Below are calculated values of band gaps for 17 crystals of space group I-42d. The calculations used PBEsol in GPAW 26.7.0. The geometries used here come from an earlier relaxation with r2SCAN. The mean atomic mass is not a calculated result. It follows from the formula.

```json
[
  {"crystal": "ZnSnSb2", "mean atomic mass (u)": 106.9, "band gap (eV)": 0.0},
  {"crystal": "CdGeAs2", "mean atomic mass (u)": 83.7, "band gap (eV)": 0.0},
  {"crystal": "SiSn3", "mean atomic mass (u)": 96.1, "band gap (eV)": 0.0},
  {"crystal": "Sn3Pb", "mean atomic mass (u)": 140.8, "band gap (eV)": 0.0},
  {"crystal": "ZnGeAs2", "mean atomic mass (u)": 72.0, "band gap (eV)": 0.2},
  {"crystal": "ZnSnP2", "mean atomic mass (u)": 61.5, "band gap (eV)": 0.8},
  {"crystal": "ZnGeP2", "mean atomic mass (u)": 50.0, "band gap (eV)": 1.1},
  {"crystal": "MgSiAs2", "mean atomic mass (u)": 50.6, "band gap (eV)": 1.2},
  {"crystal": "MgSiP2", "mean atomic mass (u)": 28.6, "band gap (eV)": 1.3},
  {"crystal": "CaSiP2", "mean atomic mass (u)": 32.5, "band gap (eV)": 1.3},
  {"crystal": "TiS2", "mean atomic mass (u)": 37.3, "band gap (eV)": 1.4},
  {"crystal": "CuBSe2", "mean atomic mass (u)": 58.1, "band gap (eV)": 1.6},
  {"crystal": "LiInSe2", "mean atomic mass (u)": 69.9, "band gap (eV)": 1.6},
  {"crystal": "LiAlTe2", "mean atomic mass (u)": 72.3, "band gap (eV)": 2.3},
  {"crystal": "GeS2", "mean atomic mass (u)": 45.6, "band gap (eV)": 2.6},
  {"crystal": "SiS2", "mean atomic mass (u)": 30.7, "band gap (eV)": 3.3},
  {"crystal": "MgSiN2", "mean atomic mass (u)": 20.1, "band gap (eV)": 3.4}
]
```

In the series MgSiN2 3.4 eV, MgSiP2 1.3 eV, MgSiAs2 1.2 eV, one element moves down its group of the periodic table. The band gap falls at each step. The band gap tends to fall as the mean atomic mass rises. Some crystals do not follow this. LiAlTe2 has a higher mean atomic mass than ZnGeP2, at 72.3 u against 50.0 u. Yet its band gap is larger, at 2.3 eV against 1.1 eV.